**Summary of mean nearest-neighbour distance and minimum direct gap for crystals that contain oxygen**

Below are 17 crystals that contain oxygen. Their mean nearest-neighbour distance and minimum direct gap were calculated using rVV10 as implemented in Quantum ESPRESSO. The mean atomic mass column is derived from the formula and is not a result of the runs.

| crystal | mean nearest-neighbour distance (Å) | mean atomic mass (u) | minimum direct gap (eV) |
|---|---|---|---|
| PbO (P4/nmm) | 2.36 | 112 | 1.98 |
| ZnPbO2 (P4mm) | 2.14 | 76 | 1.74 |
| YBi2ClO4 (P4/mmm) | 2.42 | 76 | 1.46 |
| PtO2 (CdI2 type) | 2.07 | 76 | 1.78 |
| HfO2 (P4_2/nmc) | 2.07 | 70 | 4.66 |
| WO3 (ReO3 type) | 1.92 | 58 | 1.67 |
| InCuO2 (P6_3/mmc) | 1.95 | 53 | 0.57 |
| ZnWO4 (P2/c) | 1.90 | 52 | 2.79 |
| LiTaO3 (P4/mbm) | 2.07 | 47 | 2.72 |
| ZrO2 (P4_2/nmc) | 2.09 | 41 | 4.06 |
| HfSi2O6 (C222) | 1.67 | 37 | 4.66 |
| SnSiO4 (Cmmm) | 1.86 | 35 | 1.65 |
| AlAsO4 (I-4) | 1.74 | 28 | 4.01 |
| Na2O (Pn-3m) | 2.18 | 21 | 0.55 |
| AsH5C4SO4 (P-1) | 1.29 | 15 | 2.56 |
| PH5C4SO4 (P-1) | 1.27 | 12 | 2.60 |
| H5C4SNO4 (P-1) | 1.22 | 11 | 3.52 |

The largest mean nearest-neighbour distance belongs to YBi2ClO4 (2.42 Å), the smallest mean nearest-neighbour distance to H5C4SNO4 (1.22 Å). On the whole, the mean nearest-neighbour distance is larger where the mean atomic mass is higher. One exception is WO3, whose mean atomic mass of 58 u is higher than the 21 u of Na2O, whilst its mean nearest-neighbour distance, 1.92 Å, is smaller than 2.18 Å. Bear in mind that some of these crystals exist only on paper, and calculations of this kind do not tell us which can be made.